# Crystals of space group C2: Poisson's ratio, minimum optical phonon frequency, maximum zone-centre phonon frequency without LO shift and transverse speed of sound

The following table gives the Poisson's ratio, minimum optical phonon frequency, maximum zone-centre phonon frequency without LO shift and transverse speed of sound for 19 crystals of space group C2. Every entry is the result of a SevenNet-0 calculation performed with SevenNet 0.13.0.

```
crystal	Poisson's ratio	min. optical phonon at Γ (cm⁻¹)	max. phonon at Γ, no LO shift (cm⁻¹)	transverse speed of sound (km/s)
CdSi2GeO7	0.327	37.20	988	3.6
LaYSi2O7	0.334	66.16	979	3.3
Si3SnO8	-0.114	67.11	1143	3.0
LiScBi2O7	0.329	46.36	604	2.1
Li2Ga2TeO3	0.342	38.14	598	2.0
Si5SnC6	0.269	178.76	831	5.2
SnC2O6	0.361	97.68	1092	2.4
CoCu	0.369	103.55	253	2.3
Hf3Si3N8	0.323	86.45	905	3.1
In4N3F3	0.333	95.86	589	2.5
Si3Ge2SnN8	0.304	115.82	918	4.4
LaLuSi2O7	0.327	59.47	958	3.1
ZrTaSi2Ge2	0.338	83.01	285	2.5
CdSi2PbO7	0.333	52.23	1012	2.8
TaVSi2Ge2	0.340	87.05	322	2.7
Sc4N3F3	0.328	128.82	641	3.6
HfTaSi2Ge2	0.337	77.03	280	2.4
ZrHfN2	0.340	58.19	499	3.1
Rb4Ni3Pd3S8	0.361	13.63	343	1.3
```

The highest Poisson's ratio in the table belongs to CoCu and the lowest to Si3SnO8. On the whole, crystals with a higher transverse speed of sound have a lower Poisson's ratio, although there are exceptions.

Consider ZrHfN2 and LiScBi2O7. The transverse speed of sound is 3.1 km/s for ZrHfN2 and 2.1 km/s for LiScBi2O7, so ZrHfN2 has the higher transverse speed of sound. Its Poisson's ratio, however, is higher: 0.340, as against 0.329. I find another exception in Sc4N3F3 and Si3SnO8. With a transverse speed of sound of 3.6 km/s, Sc4N3F3 exceeds Si3SnO8 (3.0 km/s), but the Poisson's ratio of Sc4N3F3, 0.328, is higher than the -0.114 found for Si3SnO8. The mean Poisson's ratio is 0.205 for the 4 crystals that contain tin and 0.337 for all the others.